Point defects in crystals that contain indium: change in volume per atom and distance to the site's neighbours

For 9 point defects in crystals that contain indium, change in volume per atom and distance to the site's neighbours were calculated with SevenNet-l3i5, using SevenNet 0.13.0.

| crystal | crystal structure | defect | change in volume (%) | mean distance to neighbours (Å) |
|---|---|---|---|---|
| In3Sb2P | P3m1 | 25% Ge | −3.1 | 2.700 |
| In | P6_3/mmc | 25% Sn | 0.3 | 3.386 |
| GaIn4Sb5 | R3m | 6.67% Te | 0.5 | 2.992 |
| MgIn2S4 | I4_1/amd | As-doped, cell of 28 atoms | 1.1 | 2.666 |
| Al3In | R-3m | Pb-doped, −1.5% biaxial strain in the (111) plane, cell of 36 atoms | 1.1 | 3.081 |
| CuInS2 | I-42d | 10% Ti | 1.3 | 2.386 |
| Al3InN4 | Pm | 25% C | 2.0 | 2.035 |
| VInB2O6 | R-3 | Sn-doped, cell of 40 atoms | 2.1 | 2.097 |
| AlGaIn2O6 | P-6m2 | P-doped, cell of 30 atoms | 3.8 | 2.284 |

- A smaller change in volume per atom is mostly found in crystals whose distance to the site's neighbours is larger.
- Pb-doped Al3In does not fit this trend. Its distance to the site's neighbours is larger than that of In3Sb2P with 25% Ge (3.081 Å against 2.700 Å), yet its change in volume per atom is larger (1.1 % against −3.1 %).
- P-doped AlGaIn2O6 is also an exception. Its distance to the site's neighbours is larger than that of Al3InN4 with 25% C (2.284 Å against 2.035 Å), yet its change in volume per atom is larger (3.8 % against 2.0 %).
- The largest change in volume per atom belongs to P-doped AlGaIn2O6 (3.8 %), the smallest to In3Sb2P with 25% Ge (−3.1 %).
- Mean change in volume per atom: 2.3 % for the 3 crystals that contain aluminium, 0.4 % for the rest.
- The distance to the site's neighbours barely separates In3Sb2P with 25% Ge from As-doped MgIn2S4 (2.700 Å, 2.666 Å). The change in volume per atom does: −3.1 % for In3Sb2P with 25% Ge, 1.1 % for As-doped MgIn2S4.